This table gives minimum direct gaps for 13 crystals that contain boron. The values are not measured. They were calculated with LDA, using Elk 10.4.9. All structures had first been relaxed with rev-vdW-DF2. The properties were then calculated with another method. Only the mean atomic mass does not come from the calculations. It is computed from the formula.

| crystal | structure | mean atomic mass (u) | minimum direct gap (eV) |
|---|---|---|---|
| BAs | P-6m2 | 43 | 0.635 |
| BSbN2 | P-3m1 | 40 | 2.221 |
| BP | P-6m2 | 21 | 0.709 |
| B2PN | P-6m2 | 17 | 0.491 |
| BN | wurtzite | 12 | 8.131 |
| BN | zinc blende | 12 | 8.662 |
| BN | P6_3/mmc | 12 | 3.390 |
| BN | NiAs type | 12 | 5.116 |
| BN | Fmm2 | 12 | 4.359 |
| BN | rock salt | 12 | 5.683 |
| BN | R3m | 12 | 4.527 |
| BN | P-6m2 | 12 | 4.265 |
| MgB2H8 | P-3m1 | 5 | 4.365 |

The minimum direct gap is largest for BN (zinc blende), at 8.662 eV, and smallest for B2PN, at 0.491 eV. In general, the mean atomic mass is lower where the minimum direct gap is larger, although there are exceptions. BN (zinc blende) and MgB2H8 do not follow this tendency. BN (zinc blende) has the larger minimum direct gap (8.662 eV against 4.365 eV), but its mean atomic mass is higher (12 u against 5 u). The series BN (P-6m2) 4.265 eV, BP 0.709 eV, BAs 0.635 eV differs in one element only, which moves down a group of the periodic table. Along the series the minimum direct gap decreases at every step. If we take the 10 crystals that contain nitrogen, their average minimum direct gap is 4.684 eV. The remaining crystals average 1.903 eV.